## Crystals of space group P-3m1 and their computed volume per atom, density and formation energy

The table below lists volume per atom, density and formation energy for 9 crystals of space group P-3m1, all calculated with PBEsol in GPAW 26.7.0.

| crystal | volume per atom (Å³) | density (g/cm³) | formation energy (eV/atom) |
|---|---|---|---|
| In2Au9Sn | 18.246 | 16.09 | -0.11 |
| Rh3Mo2 | 14.406 | 11.54 | 0.10 |
| Cu5PdSn6 | 18.484 | 8.51 | -0.16 |
| AlFe2Co3 | 11.210 | 7.79 | -0.24 |
| ZnCd5Se6 | 21.527 | 7.08 | -0.45 |
| Mg3Bi2 | 27.517 | 5.92 | -0.24 |
| YAl2Ge2 | 20.413 | 4.69 | -0.45 |
| Ba2NbSbS6 | 25.846 | 4.38 | -1.22 |
| BaCa2Sb2 | 37.672 | 4.06 | -1.05 |

The formation energy and the density move in the same direction for most of these crystals, with a higher formation energy generally meaning a higher density. Look at Rh3Mo2 and In2Au9Sn to see that the rule is not strict: Rh3Mo2 has a higher formation energy (0.10 eV/atom against -0.11 eV/atom), but a lower density (11.54 g/cm³ against 16.09 g/cm³). At one end of the density range we find In2Au9Sn with 16.09 g/cm³, and at the other end BaCa2Sb2 with 4.06 g/cm³.